Calculated Poisson's ratios for crystals that contain nickel

We used MACE with MACE-MPA-0 to calculate the Poisson's ratios of 14 crystals that contain nickel. The table shows what came out. Only the mean atomic mass is not a calculated result here. It follows from the formula alone.

\begin{tabular}{lrrr}
\hline
crystal & structure & Poisson's ratio & mean atomic mass (u) \\
\hline
AlNiCu2 & R3m & 0.3277 & 53 \\
Fe2CoNi & P4/mmm & 0.3512 & 57 \\
CoNi2 & CdI2 type & 0.2897 & 59 \\
GdAl3Ni & I4mm & 0.2517 & 59 \\
CoNi5Ir2Si8 & Pm & 0.3136 & 60 \\
SrTiNiAs2 & I-4m2 & 0.3145 & 69 \\
Ni2Cu3Ag & Amm2 & 0.3245 & 69 \\
CoNi2Pd & Cmmm & 0.2969 & 71 \\
Ni3Cu3Sn2 & Amm2 & 0.3330 & 76 \\
NiIrSi2 & Pmn2\_1 & 0.3031 & 77 \\
NiRu3 & Pmm2 & 0.2892 & 90 \\
FeNi2Pt & C2/m & 0.3244 & 92 \\
Ni3SnBi & P-6m2 & 0.3234 & 101 \\
NiPtW2 & C2/m & 0.3764 & 155 \\
\hline
\end{tabular}

The highest Poisson's ratio we found belongs to NiPtW2, at 0.3764. The lowest belongs to GdAl3Ni, at 0.2517. In this table we could not see any clear relation between the mean atomic mass and the Poisson's ratio.